The table below lists the maximum shift of a host atom, outward shift of the neighbours and maximum gap near the Fermi level of 8 point defects in crystals that contain bromine, which I calculated with PBEsol in GPAW.

| crystal | crystal structure | defect | max. shift of a host atom (Å) | mean outward shift of neighbours (Å) | max. gap near the Fermi level (eV) |
|---|---|---|---|---|---|
| BaIBr | – | I vacancy, sheet, cell of 35 atoms | 0.35 | 0.087 | 3.4 |
| K2BrCl | P4/mmm | Cl-on-Br antisite, cell of 32 atoms | 0.05 | -0.047 | 4.4 |
| Cs2SnI5Br | I4mm | Sn vacancy, cell of 35 atoms | 1.79 | -0.007 | 0.6 |
| CsBr | CsCl type | Cs vacancy, cell of 31 atoms | 0.21 | 0.113 | 4.5 |
| BaBr2 | Pnma | Ba vacancy, cell of 23 atoms | 1.74 | -0.088 | 2.3 |
| Li6BrCl5 | P2/m | Li vacancy (site 4 of 4), cell of 23 atoms | 0.21 | 0.066 | 5.9 |
| CsCaI2Br | Pmmm | I-on-Br antisite, cell of 30 atoms | 0.11 | 0.110 | 3.5 |
| Ge2PBr | – | P-on-Br antisite, sheet, cell of 32 atoms | 0.45 | -0.417 | 0.6 |

As a rough rule, the larger the maximum shift of a host atom, the smaller the maximum gap near the Fermi level, with some exceptions. Not every pair fits. For the Li vacancy in Li6BrCl5 and the Cl-on-Br antisite in K2BrCl the maximum shift of a host atom is 0.21 Å and 0.05 Å, the maximum gap near the Fermi level 5.9 eV and 4.4 eV, so the Li vacancy in Li6BrCl5 has the larger maximum gap near the Fermi level in spite of its larger maximum shift of a host atom.